## Maximum shift of a host atom, gap between filled and empty levels, outward shift of the neighbours and defect formation energy for a set of point defects in crystals that contain sulfur

For 19 point defects in crystals that contain sulfur, we calculated the maximum shift of a host atom, gap between filled and empty levels, outward shift of the neighbours and defect formation energy using PBE+D3(BJ) as implemented in VASP 6.6.1, and the results are collected here.

```
crystal     crystal structure                                             defect  max. shift of a host atom (Å)  gap between filled and empty levels (eV)  mean outward shift of neighbours (Å)  defect formation energy (eV)
Sb4Se3SI4                  Pm   Se-on-I antisite (site 3 of 4), cell of 24 atoms                           0.24                                      0.00                                -0.237                           1.7
NbS2Cl2                  C2/m                       Nb vacancy, cell of 29 atoms                           0.39                                      0.00                                -0.011                           5.5
Mo4Se7S                    Cm         Mo vacancy (site 4 of 4), cell of 23 atoms                           0.50                                      0.00                                -0.014                           5.0
GaInS2                    R3m                       Ga vacancy, cell of 27 atoms                           1.23                                      0.00                                -0.540                           2.4
In4TeSe2S                P3m1  Se-on-In antisite (site 3 of 4), cell of 32 atoms                           1.55                                      0.00                                 0.219                           1.2
SnSeS                    P3m1         Se vacancy (site 2 of 2), cell of 23 atoms                           0.65                                      0.02                                 0.000                           1.3
HfTiS4                  P-3m1                Ti-on-Hf antisite, cell of 24 atoms                           0.08                                      0.08                                -0.075                           0.8
PtSnSe2S2                P3m1                Se-on-Sn antisite, cell of 24 atoms                           0.02                                      0.15                                -0.020                           2.1
Sn2SeS3                  P3m1                       Se vacancy, cell of 23 atoms                           0.62                                      0.15                                -0.001                           1.4
Hf2TiS6                 P-3m1                Ti-on-Hf antisite, cell of 36 atoms                           0.08                                      0.23                                -0.075                           0.9
W4Se7S                   P3m1         Se vacancy (site 6 of 7), cell of 35 atoms                           0.06                                      0.24                                -0.055                           3.2
WMo3S8                   Pmm2          S vacancy (site 3 of 4), cell of 23 atoms                           0.04                                      0.28                                -0.031                           3.4
ZrSnSeS3                 P3m1          S vacancy (site 3 of 3), cell of 23 atoms                           0.70                                      0.45                                 0.013                           1.8
HfSnS4                  P-3m1         S vacancy (next to 3 Sn), cell of 23 atoms                           0.68                                      0.54                                 0.003                           1.9
SnS2                   P6_3mc          S vacancy (site 2 of 2), cell of 23 atoms                           0.72                                      0.54                                 0.003                           1.8
W2Mo2Se5S3                 Pm          S vacancy (site 1 of 3), cell of 23 atoms                           0.11                                      0.56                                -0.048                           3.6
Sn4SeS7                    Pm   Se-on-S antisite (site 7 of 7), cell of 24 atoms                           0.03                                      0.80                                 0.017                           0.3
W2SeS3                   P3m1   Se-on-S antisite (site 2 of 3), cell of 24 atoms                           0.03                                      0.82                                 0.025                           0.6
PtSn3S8                  C2/m  Pt-on-Sn antisite (site 1 of 2), cell of 24 atoms                           0.19                                      1.02                                -0.168                           0.1
```

No clear trend links the outward shift of the neighbours to the gap between filled and empty levels within this table. The outward shift of the neighbours ranges from -0.540 Å for the Ga vacancy in GaInS2 to 0.219 Å for the Se-on-In antisite in In4TeSe2S. All defects are treated as neutral, with energies given for exchange of atoms with the pure elements.